These 8 sheets that contain sulfur are listed with their electron affinity, minimum direct gap and ionisation energy, which we calculated with LDA in GPAW 26.7.0. We used structures already relaxed with PBE+D3(BJ) and did not relax them again.

| crystal | form | electron affinity (eV) | minimum direct gap (eV) | ionisation energy (eV) |
|---|---|---|---|---|
| CaBiS2F | single layer | 4.549 | 0.6 | 5.196 |
| P2S3 | 2 layers | 3.867 | 1.9 | 5.689 |
| HfSeS | 4 layers | 5.450 | 1.4 | 5.894 |
| Hf4Se3S5 | 2 layers | 5.508 | 0.6 | 6.080 |
| HfTiS4 | 2 layers | 6.030 | 0.2 | 6.187 |
| Bi2S3 | parallel, S over S | 5.613 | 0.9 | 6.432 |
| HfS2 | 4 layers | 5.620 | 1.7 | 6.492 |
| SnS2 | parallel, S over Sn | 5.579 | 1.5 | 6.776 |

As the electron affinity goes up, the ionisation energy mostly goes up with it. Take HfTiS4 and SnS2: the electron affinity is larger for HfTiS4 (6.030 eV against 5.579 eV), but the ionisation energy is lower (6.187 eV against 6.776 eV). Looking at ionisation energy, the range runs from 5.196 eV for CaBiS2F up to 6.776 eV for SnS2.